Calculated band gap, electron affinity and mean nearest-neighbour distance of films that contain arsenic

The table lists the band gap, electron affinity and mean nearest-neighbour distance of 14 films that contain arsenic, as calculated with PBE in the unnamed plane-wave code.

\begin{tabular}{lrrrrr}
\hline
crystal & crystal structure & film & band gap (eV) & electron affinity (eV) & mean nearest-neighbour distance (Å) \\
\hline
Al3AsN2(100) & Imm2 & 6.6 Å & 1.784 & 3.520 & 1.95 \\
In5AsP4(11-20) & R3m & 4.2 Å & 1.768 & 3.578 & 2.53 \\
Al6As5P(10-10) & P31m & 12.0 Å & 1.598 & 3.840 & 2.43 \\
Al2Ga2Sb3As(11-20) & R3m & 4.3 Å & 1.369 & 3.711 & 2.56 \\
Al5GaAs6(10-10) & P31m & 18.2 Å & 1.302 & 3.905 & 2.46 \\
Ga2InAs3(100) & Imm2 & 8.2 Å & 1.001 & 3.936 & 2.50 \\
GaInAsP(11-20) & R3m & 12.4 Å & 0.946 & 4.120 & 2.44 \\
Ga3As2P(100) & I-4m2 & 10.0 Å & 0.861 & 4.139 & 2.42 \\
Al2Ga3SbAs4(010) & Imm2 & 8.3 Å & 0.836 & 3.976 & 2.49 \\
In2AsP(110) & I-42d & 12.9 Å & 0.731 & 4.282 & 2.59 \\
Ga5In10As11P4(11-20) & – & 11 Å, P at the surface & 0.672 & 4.317 & 2.53 \\
AlGaAsN(11-20) & P3m1 & 5.4 Å & 0.483 & 4.623 & 2.01 \\
GaIn5As6(010) & Cm & 13.0 Å & 0.481 & 4.334 & 2.60 \\
AlGa2As2P(11-20) & P3m1 & 6.0 Å & 0.417 & 4.843 & 2.42 \\
\hline
\end{tabular}

- Of all entries, GaIn5As6(010) has the largest mean nearest-neighbour distance, at 2.60 Å, while Al3AsN2(100) has the smallest, at 1.95 Å.
- The band gap does not follow the mean nearest-neighbour distance in any clear way here.
- Although Al6As5P(10-10) and AlGa2As2P(11-20) have almost equal mean nearest-neighbour distances (2.43 Å and 2.42 Å), their band gaps are clearly different, at 1.598 eV and 0.417 eV.